### Crystals of space group P2_1 that contain bismuth compared by lattice parameter b and volume per atom

The following table gives lattice parameter b and volume per atom for each of 8 crystals of space group P2_1 that contain bismuth, as calculated at the PET-OMat-S level in UPET 0.3.1.

| crystal | b (Å) | volume per atom (Å³) |
|---|---|---|
| KBiP2Se6 | 7.755 | 29.250 |
| CsBiP2Se6 | 7.749 | 32.169 |
| RbBiP2Se6 | 7.671 | 30.685 |
| NaBiP2Se6 | 7.561 | 26.917 |
| Pt2Bi3P | 6.547 | 23.802 |
| Pt2BiP3 | 6.043 | 18.345 |
| Ni2BiAsP2 | 5.896 | 16.633 |
| GaRu2Bi | 5.193 | 17.081 |

When the crystals are compared pairwise, the one with the larger volume per atom mostly has the larger lattice parameter b too. Against this trend, CsBiP2Se6 has a larger volume per atom than KBiP2Se6 (32.169 Å³ versus 29.250 Å³), and still the lattice parameter b of CsBiP2Se6 is smaller: 7.749 Å against 7.755 Å.

These calculations say nothing about whether all of the crystals can be made, and some of them have so far been described only on paper.